Net spin moments per atom across a set of crystals that contain titanium

Using PW91 in VASP, net spin moments per atom were calculated for 16 crystals that contain titanium, and the table gives the results. The crystal structures were relaxed beforehand with another method, PBE. Mean atomic masses are taken from the formula and are not results of the calculations.

```json
[
  {"crystal": "TiMnCo2 (Heusler)", "mean atomic mass (u)": 55, "net moment per atom (μB)": 1.230},
  {"crystal": "TiMnZnO4 (Imma)", "mean atomic mass (u)": 33, "net moment per atom (μB)": 0.700},
  {"crystal": "Ti4Cr2CN (P-3m1)", "mean atomic mass (u)": 40, "net moment per atom (μB)": 0.521},
  {"crystal": "Ti3Mo (Fm-3m)", "mean atomic mass (u)": 60, "net moment per atom (μB)": 0.357},
  {"crystal": "Ca2TiMnO6 (P4/mmm)", "mean atomic mass (u)": 28, "net moment per atom (μB)": 0.298},
  {"crystal": "TiV3O8 (Immm)", "mean atomic mass (u)": 27, "net moment per atom (μB)": 0.252},
  {"crystal": "TiV3O8 (Cmmm)", "mean atomic mass (u)": 27, "net moment per atom (μB)": 0.252},
  {"crystal": "TiV3O8 (Pmm2)", "mean atomic mass (u)": 27, "net moment per atom (μB)": 0.252},
  {"crystal": "TiV3O8 (Pmmm)", "mean atomic mass (u)": 27, "net moment per atom (μB)": 0.251},
  {"crystal": "Ti2VWO8 (C2/m)", "mean atomic mass (u)": 38, "net moment per atom (μB)": 0.222},
  {"crystal": "Ca2TiCrO6 (P4/mmm)", "mean atomic mass (u)": 28, "net moment per atom (μB)": 0.199},
  {"crystal": "TiVO4 (Cm)", "mean atomic mass (u)": 27, "net moment per atom (μB)": 0.167},
  {"crystal": "TiTaO4 (Cmmm)", "mean atomic mass (u)": 49, "net moment per atom (μB)": 0.114},
  {"crystal": "YTiO3 (P6_3/mmc)", "mean atomic mass (u)": 37, "net moment per atom (μB)": 0.089},
  {"crystal": "TiSnPb3C3 (P3m1)", "mean atomic mass (u)": 103, "net moment per atom (μB)": 0.084},
  {"crystal": "La2ScTiO6 (I4/m)", "mean atomic mass (u)": 47, "net moment per atom (μB)": 0.074}
]
```

Looking at the net spin moment per atom alone, the range runs from 0.074 μB for La2ScTiO6 to 1.230 μB for TiMnCo2. Comparing the mean atomic mass with the net spin moment per atom row by row gives no clear pattern. On average, the net spin moment per atom is 0.743 μB for the 3 crystals that contain manganese and 0.218 μB for the others.